**Maximum atomic spin moment and density of states near the Fermi level across crystals of space group Pm**

VASP calculations with PBEsol gave the maximum atomic spin moment and density of states near the Fermi level of the 7 crystals of space group Pm set out in the table. The crystal structures had been relaxed beforehand with PBE. The mean atomic mass is not a calculated result. It follows directly from the formula.

```
crystal      max. spin moment of an atom (μB)  mean atomic mass (u)  DOS within 0.2 eV of the Fermi level (states/eV per atom)
NaLiMn2S4                               3.711                 33.51                                                        0.5
Fe3Mo3GeSn                              2.257                 80.84                                                        0.7
Hf2Ta3MnSb2                             1.937                149.79                                                        0.7
NaLiMn2Te4                              4.034                 81.28                                                        0.5
GaFe3Mo3Ge                              2.204                 74.72                                                        0.7
NaLiMn2Se4                              3.914                 56.96                                                        0.4
AlFe3Mo3Ge                              2.157                 69.37                                                        0.8
```

Where the maximum atomic spin moment is larger, the density of states near the Fermi level is mostly lower, though not in every case. Compare NaLiMn2Te4 and NaLiMn2Se4. Although NaLiMn2Te4 has the larger maximum atomic spin moment (4.034 μB, with 3.914 μB for NaLiMn2Se4), its density of states near the Fermi level is higher, at 0.5 states/eV per atom against 0.4 states/eV per atom. With just one element replaced by the next in its group, the maximum atomic spin moment goes up step by step: NaLiMn2S4 3.711 μB, NaLiMn2Se4 3.914 μB, NaLiMn2Te4 4.034 μB.